For 12 films with (110) faces, the density of states near the Fermi level and work function were calculated with r2SCAN. The calculations were run in the unnamed plane-wave code, and the results are collected in the table below. Before these calculations, all structures were relaxed with PBE.

| crystal | crystal structure | film | DOS within 0.2 eV of the Fermi level (states/eV per atom) | work function (eV) |
|---|---|---|---|---|
| Nb4V2C3(110) | C2/m | 6.0 Å | 0.84 | 3.15 |
| In2Ni3Bi2(110) | C2/m | 7.9 Å | 0.54 | 4.24 |
| Co(110) | fcc | 6.2 Å | 0.96 | 4.60 |
| VSiGe(110) | F222 | 6.1 Å | 0.52 | 4.61 |
| NiRu3(110) | Cmc2_1 | 4.5 Å | 1.49 | 4.84 |
| ScAg2(110) | I4/mmm | 12.6 Å | 0.61 | 4.10 |
| Zn2NiPd(110) | Pmmm | 4.3 Å | 0.44 | 4.54 |
| WB(110) | I4_1/amd | 4.4 Å | 0.36 | 4.63 |
| Ti3Co2NiSi3(110) | Amm2 | 7.0 Å | 0.78 | 4.18 |
| FeHgPt2(110) | P4/mmm | 4.1 Å | 0.43 | 4.89 |
| In(110) | – | 15 Å, In at the surface | 0.39 | 4.00 |
| VNi4Mo(110) | C2/m | 7.4 Å | 1.00 | 4.56 |

The work function ranges from 3.15 eV for Nb4V2C3(110) to 4.89 eV for FeHgPt2(110). No clear trend connects the work function with the density of states near the Fermi level here. Co(110) and WB(110) have nearly the same work function, at 4.60 eV and 4.63 eV. Their densities of states near the Fermi level, however, differ clearly: 0.96 states/eV per atom and 0.36 states/eV per atom.